Here we present Debye temperature and minimum optical phonon frequency for 15 crystals that contain rhenium, all calculated with MACE-MPA-0 in MACE.

```
crystal        structure  elastic Debye temperature (K)  min. optical phonon at Γ (cm⁻¹)
TaReW               Amm2                         353.74                            85.97
CrRe2              P-3m1                         272.52                            59.54
ScRe6Ge6          P6/mmm                         272.93                           -51.77
TaReTe2S2           Imm2                         201.81                            61.93
NiReBi      half-Heusler                         129.88                            86.86
FeCuRe2             Pmm2                         315.20                            61.50
ReWO6             P4/mmm                         562.28                           -42.29
ReW3            P4_2/mmc                         298.17                            51.18
Pt3Re             I4/mmm                         337.29                            96.33
Ta2ReW3             Cmm2                         327.02                            56.40
TaNb2Re             P2/m                         315.08                           125.81
V2Ga2CoRe3           R3m                         376.44                            87.01
AlRe3               R-3m                         285.84                           -39.42
La2ReO5             P4/n                         352.88                            62.85
Re3MoO12            Pmmm                         571.33                           -69.84
```

Across these crystals, the Debye temperature gives little guide to the minimum optical phonon frequency. The mean Debye temperature comes to 495.50 K across the 3 crystals that contain oxygen, and to 290.49 K across the others. Following common practice, imaginary phonon frequencies appear as negative numbers in the table. Their presence means the structure, as given, is not stable.